# Crystals of space group I-42d compared by elastic constant C44, Poisson's ratio, bulk modulus and melting point

Below are the elastic constant C44, Poisson's ratio, bulk modulus and melting point of 9 crystals of space group I-42d. The values are results of PBEsol calculations carried out with VASP. Melting was simulated with a machine-learned potential, and the result corrected to PBEsol.

```json
[
  {"crystal": "GaAgTe2", "C44 (GPa)": 24.37, "Poisson's ratio": 0.336, "bulk modulus (GPa)": 49.16, "melting point (K)": 788.5},
  {"crystal": "GaCuTe2", "C44 (GPa)": 35.50, "Poisson's ratio": 0.295, "bulk modulus (GPa)": 56.01, "melting point (K)": 857.2},
  {"crystal": "CuInS2", "C44 (GPa)": 38.72, "Poisson's ratio": 0.343, "bulk modulus (GPa)": 75.76, "melting point (K)": 1132.4},
  {"crystal": "ZnSnAs2", "C44 (GPa)": 42.14, "Poisson's ratio": 0.277, "bulk modulus (GPa)": 61.15, "melting point (K)": 758.1},
  {"crystal": "AlCuS2", "C44 (GPa)": 49.58, "Poisson's ratio": 0.326, "bulk modulus (GPa)": 90.95, "melting point (K)": 1302.0},
  {"crystal": "ZnGeAs2", "C44 (GPa)": 52.10, "Poisson's ratio": 0.256, "bulk modulus (GPa)": 68.44, "melting point (K)": 861.6},
  {"crystal": "GaCuS2", "C44 (GPa)": 52.41, "Poisson's ratio": 0.310, "bulk modulus (GPa)": 87.59, "melting point (K)": 1323.5},
  {"crystal": "ZnSiAs2", "C44 (GPa)": 57.92, "Poisson's ratio": 0.254, "bulk modulus (GPa)": 75.22, "melting point (K)": 1049.2},
  {"crystal": "ZnSiP2", "C44 (GPa)": 71.93, "Poisson's ratio": 0.251, "bulk modulus (GPa)": 92.86, "melting point (K)": 1347.2}
]
```

For most crystals in the table, a higher elastic constant C44 corresponds to a lower Poisson's ratio. AlCuS2 has a higher elastic constant C44 than GaCuTe2 (49.58 GPa against 35.50 GPa), but its Poisson's ratio is higher (0.326 against 0.295). The same kind of exception occurs for GaCuS2 and ZnSnAs2. Although GaCuS2 has the higher elastic constant C44 of the two (52.41 GPa against 42.14 GPa), its Poisson's ratio is higher: 0.310 against 0.277. For ZnSiAs2 0.254, ZnGeAs2 0.256, ZnSnAs2 0.277, where only one element changes down its group, the Poisson's ratio becomes larger at every step. For the 4 crystals that contain zinc, the mean Poisson's ratio is 0.260. The rest have a mean of 0.322.